The change in volume per atom and substitution energy given here for 10 point defects in crystals that contain copper were obtained by calculation, using SG4 as implemented in VASP 6.6.1.

| crystal | crystal structure | defect | change in volume (%) | substitution energy (eV) |
|---|---|---|---|---|
| ZnCuAgSiTe4 | I-4 | B-doped, cell of 32 atoms | -2.593 | 1.1 |
| Cu2HgSnS4 | I-42m | Al-doped, cell of 32 atoms | -1.866 | -1.3 |
| MgCu2SiSe4 | Pmn2_1 | S-doped, cell of 32 atoms | -1.135 | -0.4 |
| Cu2ZnSnSe4 | I-42m | Hf-doped, cell of 40 atoms | -0.283 | -1.5 |
| CuSn | NiAs type | Sb-doped, cell of 32 atoms | 0.218 | 0.2 |
| CuPt | R-3m | Ag-doped, cell of 32 atoms | 0.334 | 0.7 |
| Cu3Pt | Cu3Au type | Ag-doped, cell of 32 atoms | 0.365 | 0.6 |
| Cu3Pd | Cu3Au type | Ag-doped, cell of 32 atoms | 0.480 | 0.5 |
| CdCu2SiS4 | Pmn2_1 | Ge-doped, cell of 32 atoms | 0.833 | 0.9 |
| GaInCuAgSe4 | I-4 | Cd-doped, cell of 32 atoms | 3.047 | 0.2 |

Cd-doped GaInCuAgSe4 has the largest change in volume per atom in this set, 3.047 %, while B-doped ZnCuAgSiTe4 has the smallest, -2.593 %. Knowing the change in volume per atom of a crystal in this set does not tell you much about its substitution energy.